UPET 0.3.1 calculations at the PET-MAD-S 1.6 level gave the mean nearest-neighbour distance and minimum optical phonon frequency of the 7 crystals of space group Cm listed here. The mean atomic mass is not a calculated result but follows from the formula.

| crystal | mean atomic mass (u) | mean nearest-neighbour distance (Å) | min. optical phonon at Γ (cm⁻¹) |
|---|---|---|---|
| Zr2Ti3 | 65 | 2.92 | 47 |
| GaGeSn2 | 95 | 2.72 | 47 |
| Zn2CdHgTe4 | 119 | 2.70 | 22 |
| WMoSi3Ge | 73 | 2.59 | 158 |
| LuTa2AlSe8 | 100 | 2.44 | 40 |
| AlGa2SbP2 | 58 | 2.41 | 79 |
| HfSi3Ge2C2 | 54 | 2.06 | 82 |

The minimum optical phonon frequency ranges from 22 cm⁻¹ for Zn2CdHgTe4 to 158 cm⁻¹ for WMoSi3Ge. As a rule, a higher mean atomic mass goes with a lower minimum optical phonon frequency in this table. Compare WMoSi3Ge and AlGa2SbP2: the mean atomic mass is 73 u against 58 u, the minimum optical phonon frequency 158 cm⁻¹ against 79 cm⁻¹, so WMoSi3Ge combines a higher mean atomic mass with a minimum optical phonon frequency that is higher. Mean minimum optical phonon frequency: 96 cm⁻¹ for the 3 crystals that contain germanium, 47 cm⁻¹ for the rest.

These results do not establish that each crystal can be made, and some of them exist only on paper.